Elastic constant C12, volume per atom and Young's modulus computed for crystals that contain hafnium

Calculations with PBEsol in VASP give the elastic constant C12, volume per atom and Young's modulus of the 13 crystals that contain hafnium shown in the table.

| crystal | structure | C12 (GPa) | volume per atom (Å³) | Young's modulus (GPa) |
|---|---|---|---|---|
| HfTi2C3 | P-3m1 | 132.6 | 10.7 | 446.5 |
| HfCrC2 | P4/mmm | 167.9 | 10.5 | 407.1 |
| Hf2SiN4 | spinel | 154.4 | 11.4 | 369.4 |
| HfO2 | P4_2/mnm | 201.7 | 12.3 | 276.9 |
| Ba2ZrHfO6 | Fm-3m | 84.7 | 14.4 | 258.6 |
| SrHf2PbO6 | Fm-3m | 85.5 | 13.8 | 248.3 |
| Hf2SN2 | P-3m1 | 161.8 | 13.9 | 228.1 |
| ZrHfPb2O6 | P4/mmm | 148.4 | 14.0 | 225.0 |
| HfNbO4 | P-4m2 | 233.3 | 10.5 | 190.9 |
| Hf2Pd | I4/mmm | 101.2 | 18.7 | 162.9 |
| HfZn2Ge | P4/mmm | 89.5 | 15.8 | 153.3 |
| Hf3Be | P6_3/mmc | 86.3 | 18.2 | 114.7 |
| HfCd | P4/nmm | 38.1 | 20.6 | 97.3 |

Of all entries, HfTi2C3 has the highest Young's modulus (446.5 GPa) and HfCd the lowest (97.3 GPa). Crystals with a larger volume per atom tend to have a lower Young's modulus. An exception: Ba2ZrHfO6 has a larger volume per atom than HfNbO4 (14.4 Å³ and 10.5 Å³), but the Young's modulus of Ba2ZrHfO6, 258.6 GPa, is higher than that of HfNbO4, 190.9 GPa. Although the volume per atom of HfTi2C3 (10.7 Å³) nearly equals that of HfNbO4 (10.5 Å³), the Young's modulus differs clearly, 446.5 GPa for HfTi2C3 and 190.9 GPa for HfNbO4.